For 14 crystals of space group P-43m we give the effective electron mass and band gap. All values were computed with LDA using VASP. Calculated band gaps from LDA are, as a rule, smaller than measured gaps.

| crystal | electron mass (mₑ) | band gap (eV) |
|---|---|---|
| Ga4SbP3 | 0.082 | 0.32 |
| Na2Cd3Te4 | 0.092 | 0.90 |
| NaLiZn3Te4 | 0.099 | 1.03 |
| AlIn3P4 | 0.114 | 1.23 |
| GaAl3As4 | 0.141 | 1.06 |
| Na2Mg3Te4 | 0.178 | 2.10 |
| LiZnN | 0.192 | 1.07 |
| Al3InAs4 | 0.271 | 1.36 |
| Na2Ca3Te4 | 0.310 | 2.83 |
| AlGa3P4 | 0.311 | 1.43 |
| AlB3P4 | 0.332 | 0.81 |
| Si3SnC4 | 0.584 | 1.74 |
| Hf3SnO8 | 0.838 | 4.03 |
| InB3N4 | 0.919 | 3.41 |

InB3N4 has the largest effective electron mass in the table (0.919 mₑ) and Ga4SbP3 the smallest (0.082 mₑ). Where the band gap is larger, the effective electron mass is mostly larger too. Compare AlIn3P4 with AlB3P4: the band gap is 1.23 eV and 0.81 eV respectively, so AlIn3P4 has the larger band gap, yet its effective electron mass is smaller (0.114 mₑ against 0.332 mₑ).